Using SIESTA with WC, the shear modulus, volume per atom and Debye temperature were calculated for 13 elemental crystals. The table shows the results.

\begin{tabular}{lrrrr}
\hline
crystal & structure & shear modulus (GPa) & volume per atom (Å³) & elastic Debye temperature (K) \\
\hline
C & P6\_3/mmc & 512.5 & 5.77 & 2204.34 \\
C & diamond & 511.5 & 5.74 & 2201.52 \\
Fe & hcp & 201.2 & 9.89 & 713.33 \\
Mo & bcc & 126.7 & 15.51 & 468.50 \\
Co & fcc & 109.9 & 10.48 & 521.15 \\
Fe & bcc & 93.2 & 11.01 & 497.84 \\
Ta & bcc & 69.2 & 17.70 & 259.43 \\
Si & P6\_3/mmc & 59.1 & 20.37 & 613.83 \\
Ge & diamond & 45.3 & 23.50 & 342.21 \\
Pd & P6\_3/mmc & 43.9 & 14.65 & 262.91 \\
Ag & P6\_3/mmc & 31.3 & 16.86 & 224.68 \\
Se & P3\_221 & 23.3 & 24.40 & 237.00 \\
Sn & I4/mmm & 13.9 & 27.24 & 155.04 \\
\hline
\end{tabular}

A higher shear modulus mostly goes with a smaller volume per atom in this table. Compare Ta with Pd. The shear modulus of Ta is higher (69.2 GPa against 43.9 GPa), while its volume per atom is larger (17.70 Å³ against 14.65 Å³). A second exception involves Mo and Fe (bcc). Mo has the higher shear modulus (126.7 GPa against 93.2 GPa), yet its volume per atom of 15.51 Å³ is larger than the 11.01 Å³ found for Fe (bcc).